## Calculated effective hole mass, band gap and effective electron mass for crystals that contain mercury

The effective hole mass, band gap and effective electron mass of 13 crystals that contain mercury follow. They were calculated with GPAW, using PBEsol. The mean atomic mass is taken directly from the formula.

```
crystal,structure,hole mass (mₑ),band gap (eV),mean atomic mass (u),electron mass (mₑ)
K2Hg3Si2S8,C2,0.76,1.589,66.17,0.43
AlGaHgSe4,I-4,0.29,1.352,87.60,0.14
AlGaHgTe4,I-4,0.21,1.142,115.38,0.12
Mg2CdHgTe4,Cm,0.24,1.012,109.00,0.10
Zn2HgS3,I-4m2,0.25,0.896,71.25,0.11
Cd7HgS8,Cm,0.27,0.847,77.75,0.10
Zr2CdHgS6,R32,0.83,0.794,68.78,0.39
CdHgSnSe2S2,C2,0.27,0.774,93.40,0.12
Mg3HgTe2S2,Cm,0.29,0.686,74.10,0.14
MgCd4HgSe6,Cm,0.18,0.515,95.70,0.06
Hg2PbSeS2,I-4m2,0.36,0.502,125.25,0.28
CdHgSn2Te4,Cm,0.24,0.403,132.60,0.19
Cu6Hg3As4S12,R3,0.22,0.384,66.70,0.09
```

Of all entries, Zr2CdHgS6 has the largest effective hole mass: 0.83 mₑ. At the other end is MgCd4HgSe6, with 0.18 mₑ. The effective hole mass and the effective electron mass tend to rise together. A larger effective hole mass usually comes with a larger effective electron mass. Compare Cd7HgS8 and AlGaHgTe4. The effective hole mass of Cd7HgS8 is larger: 0.27 mₑ against 0.21 mₑ. But its effective electron mass is smaller: 0.10 mₑ against 0.12 mₑ. CdHgSnSe2S2 and CdHgSn2Te4 form a further exception. With 0.27 mₑ, CdHgSnSe2S2 has a larger effective hole mass than CdHgSn2Te4 with 0.24 mₑ. But the effective electron mass of CdHgSnSe2S2 is smaller: 0.12 mₑ for CdHgSnSe2S2, 0.19 mₑ for CdHgSn2Te4. Expect the PBEsol band gaps to be smaller than measured values.